Calculated minimum direct gaps for crystals of three elements

We look at 9 crystals of three elements. Their minimum direct gaps were calculated with revPBE. The code was FLEUR. The crystal structures were relaxed beforehand with PBE+D3(BJ). Note on the mass column: it is taken from the formula, not from the calculations.

| crystal | structure | minimum direct gap (eV) | mean atomic mass (u) |
|---|---|---|---|
| ZnSiN2 | R3m | 0.7 | 30.4 |
| ZrNCl | R-3m | 2.2 | 46.9 |
| ZnSnO2 | P4mm | 1.8 | 54.0 |
| CdSnO2 | P4mm | 1.1 | 65.8 |
| W3MoS8 | P-6m2 | 1.5 | 75.3 |
| Mo2Se3S | P3m1 | 1.2 | 76.8 |
| MoTeS | R3m | 1.5 | 85.2 |
| Hf2Se3S | P-3m1 | 1.2 | 104.3 |
| WTeSe | R3m | 1.5 | 130.1 |

In this table, mean atomic mass and minimum direct gap show no clear relation. ZrNCl has the largest minimum direct gap, at 2.2 eV. ZnSiN2 has the smallest, at 0.7 eV.